**Computed formation energy, density and band gap for a set of crystals that contain selenium**

In the table, 13 crystals that contain selenium are listed together with their formation energy, density and band gap, obtained from PBE calculations performed in the unnamed code. The mean atomic mass in the table is not a calculated result but follows from the chemical formula.

```
crystal	structure	mean atomic mass (u)	formation energy (eV/atom)	density (g/cm³)	band gap (eV)
HfSe2O6	P2_1/c	48	-1.6831	4.7	4.2
Zn3CdTe2Se2	Cmm2	90	-0.5466	5.4	0.6
Na2Nb2Se3O3	R3	52	-1.4162	4.6	0.6
Nb2Pd3Se8	Pbam	87	-0.6416	6.0	0.6
Zn2Hg2SeS3	R3m	88	-0.4439	6.1	0.3
Al3GaIn4Se12	R3	78	-0.5535	5.4	0.0
Ti2GaCuSe6	P4/mmm	70	-0.2405	4.8	0.0
NbPtSe2S2	Imm2	85	-0.5646	6.5	0.0
Sr6SeCN2	P4/mmm	64	-0.3480	4.2	0.0
Ta4InTe4Se4	F-43m	128	-0.5467	7.9	0.0
La2TiAlSe6	P4/mmm	83	-1.2110	5.6	0.0
CdAg2GeSe4	I-42m	90	-0.3059	5.5	0.0
Zn2Hg3Te3Se2	R3m	127	-0.2969	6.7	0.0
```

- A broad positive relation between mean atomic mass and density is observed: a higher mean atomic mass mostly goes with a higher density.
- Compare Zn3CdTe2Se2 and NbPtSe2S2: the mean atomic mass is higher for Zn3CdTe2Se2 (90 u against 85 u), whereas the density of Zn3CdTe2Se2 is lower (5.4 g/cm³ against 6.5 g/cm³). This does not follow the tendency.
- Heavier atoms are found in Zn3CdTe2Se2 than in NbPtSe2S2, yet Zn3CdTe2Se2 has the lower density. The cause is the volume per atom, which is 27.986 Å³ for Zn3CdTe2Se2 and 21.684 Å³ for NbPtSe2S2.